## Crystals of two elements: Grüneisen parameter, basal-plane product of resistivity and mean free path and mean nearest-neighbour distance

This entry collects calculated values of the Grüneisen parameter, basal-plane product of resistivity and mean free path and mean nearest-neighbour distance for 9 crystals of two elements. All calculations were carried out in VASP at the PBEsol level.

\begin{tabular}{lrrr}
\hline
crystal & Grüneisen parameter at 300 K & basal-plane product of resistivity and mean free path (×10⁻¹⁶ Ω m²) & mean nearest-neighbour distance (Å) \\
\hline
Al4Cu (I4/mmm) & 2.0 & 6.531 & 2.6837 \\
TaC (WC type) & 2.0 & 5.907 & 2.2577 \\
VNi3 (I4/mmm) & 1.9 & 11.650 & 2.4600 \\
CaPb (P4/mmm) & 1.9 & 11.067 & 3.3829 \\
Ta2Co (I4/mcm) & 1.9 & 12.428 & 2.5434 \\
Ta2Si (I4/mcm) & 1.6 & 19.457 & 2.5872 \\
Hf2Cu (I4/mmm) & 1.5 & 14.946 & 2.8019 \\
LiCu (P4/mmm) & 1.4 & 7.758 & 2.5121 \\
CaSi2 (I4\_1/amd) & 1.3 & 18.901 & 2.5482 \\
\hline
\end{tabular}

In general, a larger Grüneisen parameter goes together with a smaller basal-plane product of resistivity and mean free path in this set, although the relation is not strict. An exception is Ta2Co compared with LiCu: its Grüneisen parameter is larger, 1.9 against 1.4, yet its basal-plane product of resistivity and mean free path, 12.428 ×10⁻¹⁶ Ω m², is larger than the 7.758 ×10⁻¹⁶ Ω m² of LiCu.